Listed below are 8 point defects in crystals that contain sulfur with their change in volume per atom, density of states near the Fermi level and distance to the site's neighbours. All values were calculated with PBE+D3(BJ) in the unnamed plane-wave code.

| crystal | crystal structure | defect | change in volume (%) | DOS within 0.4 eV of the Fermi level (states/eV per atom) | mean distance to neighbours (Å) |
|---|---|---|---|---|---|
| TaW3Se4S4 | P3m1 | Sb-doped, cell of 36 atoms | 2.16 | 0.3 | 2.72 |
| TaMoSeS3 | P3m1 | As-doped, cell of 24 atoms | 0.20 | 0.4 | 2.61 |
| PdS2 | Pbca | Rh-doped, cell of 24 atoms | -8.12 | 0.6 | 2.40 |
| Zr3TiSe7S | P3m1 | As-doped, cell of 36 atoms | -0.96 | 0.3 | 2.67 |
| TaW2MoS8 | Pmm2 | Cl-doped, cell of 24 atoms | 0.21 | 0.1 | 2.49 |
| Pt3Se4S2 | P-3m1 | In-doped, cell of 36 atoms | 1.67 | 0.2 | 2.68 |
| ReMo3S8 | Pmm2 | 6.25% Br | 1.19 | 0.4 | 2.62 |
| NbSeS | Pm | 25% Bi | 8.79 | 0.5 | 2.80 |

The change in volume per atom and the distance to the site's neighbours broadly rise together: the crystals with a larger change in volume per atom mostly have a larger distance to the site's neighbours. An exception is seen with Cl-doped TaW2MoS8 and As-doped Zr3TiSe7S: Cl-doped TaW2MoS8 has the larger change in volume per atom (0.21 % against -0.96 %), yet its distance to the site's neighbours (2.49 Å) is smaller than that of As-doped Zr3TiSe7S (2.67 Å). The change in volume per atom is largest for NbSeS with 25% Bi (8.79 %) and smallest for Rh-doped PdS2 (-8.12 %).